Band gaps for a set of crystals that contain tungsten

Below are 14 crystals that contain tungsten with their band gaps. The values come from HSE06 calculations run in the unnamed plane-wave code. The crystal structures were relaxed beforehand with r2SCAN+rVV10. The mean atomic mass is taken from the formula of each crystal. It is not a result of the calculations.

| crystal | mean atomic mass (u) | band gap (eV) |
|---|---|---|
| WS2 (R3m) | 82.7 | 1.60 |
| WS2 (P6_3/mmc) | 82.7 | 1.57 |
| Ti2WTe2Se2S2 (P3m1) | 84.1 | 0.00 |
| Nb2WTe2Se2S2 (P3m1) | 94.1 | 0.00 |
| ZrWSe4 (P3m1) | 98.5 | 0.00 |
| Ta2WTe2Se2S2 (P3m1) | 113.7 | 0.00 |
| WSe2 (P6_3/mmc) | 113.9 | 1.50 |
| W4Te3Se3S2 (P3m1) | 118.3 | 0.28 |
| W2Te3S (Cm) | 130.4 | 1.14 |
| WMoTe4 (Cm) | 131.7 | 1.31 |
| W3Te5O (Cm) | 133.9 | 1.28 |
| W4Te5Se3 (Cm) | 134.2 | 1.32 |
| WTe2 (R3m) | 146.3 | 1.37 |
| WTe2 (P6_3/mmc) | 146.3 | 1.25 |

In the series WS2 (P6_3/mmc) 1.57 eV, WSe2 1.50 eV, WTe2 (P6_3/mmc) 1.25 eV, only one element changes, moving down its group, and the band gap decreases every time. Sorted by band gap, the crystals show no orderly pattern in their mean atomic masses. The 7 crystals that contain selenium have a mean band gap of 0.44 eV. For the others, the mean is 1.36 eV.